## Maximum shift of a host atom and defect formation energy for carbon interstitials

This table gives the maximum shift of a host atom and defect formation energy of 7 carbon interstitials. The values come from r2SCAN calculations run in the unnamed code.

| crystal | crystal structure | defect | max. shift of a host atom (Å) | defect formation energy (eV) |
|---|---|---|---|---|
| C | diamond | C interstitial, cell of 55 atoms | 0.6 | 12.3 |
| MgAl3B8 | Pmmm | C interstitial, cell of 49 atoms | 0.6 | 3.4 |
| PaN | rock salt | C interstitial, cell of 33 atoms | 0.6 | 2.8 |
| Cu | fcc | C interstitial, cell of 28 atoms | 0.1 | 2.8 |
| GeSn4C3 | R3m | C interstitial, cell of 33 atoms | 1.8 | 2.4 |
| ThLuAl6 | P-6m2 | C interstitial, cell of 25 atoms | 0.0 | 1.0 |
| CsO2 | I4/mmm | C interstitial, −2% biaxial strain in the (001) plane, cell of 25 atoms | 1.9 | −5.0 |

The defect formation energy ranges from −5.0 eV for the C interstitial in CsO2 to 12.3 eV for the C interstitial in C. Knowing the defect formation energy of a crystal here gives no clear hint about its maximum shift of a host atom.

Only neutral defects are considered. Their energies assume exchange of atoms with the pure elements.